For 13 crystals that contain phosphorus I give here the basal-plane lattice thermal conductivity at 300 K and volume per atom. The values come from my own calculations with PET-OMAD-S+D3(BJ), run in UPET 0.3.1. Of the quantities listed, only the mean atomic mass is not a calculated value, because it is given by the formula.

```
crystal	structure	mean atomic mass (u)	basal-plane lattice thermal conductivity at 300 K (W/(m K))	volume per atom (Å³)
BPO4	I-4	17.63	51.9	10.41
Al2GaInP4	I-42m	45.30	27.2	20.91
MgGeP2	I-42d	39.72	11.8	21.32
AlGa3P4	R3m	45.01	54.1	19.65
Al2SbP	P-4m2	51.67	33.0	23.73
AlGaIn2P4	R3m	56.28	32.5	22.17
Ga2SbP	P-4m2	73.05	24.6	23.23
AlGaIn4P6	P3m1	61.82	26.5	23.01
AlInP2	P-4m2	50.94	36.4	22.16
Al5GaP6	P-4m2	32.54	44.9	19.90
GaAlP2	P3m1	39.66	49.7	19.76
Al2GaP3	P3m1	36.10	49.0	19.83
Zn2SiGeP4	I-4	44.42	35.9	18.67
```

I see a general tendency for the volume per atom to be smaller in crystals whose basal-plane lattice thermal conductivity at 300 K is higher. Al2SbP has a higher basal-plane lattice thermal conductivity at 300 K than MgGeP2 (33.0 W/(m K) against 11.8 W/(m K)), yet its volume per atom is larger: 23.73 Å³ against 21.32 Å³. I also find the tendency broken by Al2GaP3 and Zn2SiGeP4. The basal-plane lattice thermal conductivity at 300 K of Al2GaP3 is higher, 49.0 W/(m K) compared with 35.9 W/(m K) for Zn2SiGeP4, but its volume per atom is larger, at 19.83 Å³ against 18.67 Å³. The highest basal-plane lattice thermal conductivity at 300 K in the table belongs to AlGa3P4 (54.1 W/(m K)), the lowest to MgGeP2 (11.8 W/(m K)).